Calculations with LAMMPS at the Stillinger-Weber level furnish the bulk modulus, minimum optical phonon frequency and Debye temperature of the 19 crystals that contain cadmium collected in the following table. The mean atomic mass requires no calculation, being determined by the composition.

| crystal | structure | bulk modulus (GPa) | min. optical phonon at Γ (cm⁻¹) | mean atomic mass (u) | elastic Debye temperature (K) |
|---|---|---|---|---|---|
| HgCdTe2 | R3m | 42.45 | 45 | 142 | 161 |
| Cd4HgTe5 | R3m | 42.56 | 27 | 129 | 177 |
| ZnCdHg2Te4 | Pmm2 | 44.77 | 41 | 136 | 163 |
| Cd6Te3SeS2 | Cm | 48.87 | 57 | 100 | 231 |
| CdHg3Te2S2 | Cmm2 | 50.38 | 50 | 129 | 172 |
| Zn3Cd3Te5Se | P3m1 | 50.63 | 27 | 104 | 209 |
| CdHg4Se5 | Imm2 | 51.99 | 41 | 131 | 180 |
| Cd3HgSe4 | P-43m | 53.05 | 83 | 107 | 229 |
| Cd5Se4S | Imm2 | 54.97 | 64 | 91 | 268 |
| ZnCdTeSe | Pmm2 | 55.50 | 97 | 96 | 233 |
| Cd4TeS3 | P-4m2 | 55.80 | 67 | 84 | 277 |
| CdHg2Se2S | Cmc2_1 | 55.97 | 55 | 117 | 205 |
| Cd3Hg2Se3S2 | R3m | 57.37 | 35 | 104 | 233 |
| ZnCd3Se4 | P-43m | 57.48 | 104 | 90 | 263 |
| Cd3SeS2 | I-4m2 | 58.44 | 95 | 80 | 302 |
| ZnCd5SeS5 | Cm | 63.06 | 83 | 72 | 321 |
| ZnCdHgS3 | Cm | 67.73 | 81 | 79 | 254 |
| Zn3Cd4S7 | Imm2 | 69.98 | 58 | 62 | 330 |
| Zn5CdSe2S4 | P3m1 | 80.63 | 40 | 60 | 322 |

Taken as a whole, the table shows the bulk modulus decreasing as the mean atomic mass increases, albeit not in every case. Compare CdHg2Se2S with Cd6Te3SeS2. With 117 u against 100 u, CdHg2Se2S has a higher mean atomic mass, yet its bulk modulus of 55.97 GPa is higher than the 48.87 GPa of Cd6Te3SeS2.

Another case of this kind concerns Cd3Hg2Se3S2 and Cd5Se4S. Although the mean atomic mass of Cd3Hg2Se3S2 is higher (104 u, as opposed to 91 u for Cd5Se4S), its bulk modulus is higher, namely 57.37 GPa against 54.97 GPa. The bulk modulus is highest for Zn5CdSe2S4, with 80.63 GPa, and lowest for HgCdTe2, with 42.45 GPa. Averaged over the 8 crystals that contain tellurium, the bulk modulus is 48.87 GPa, compared with 60.97 GPa for the others.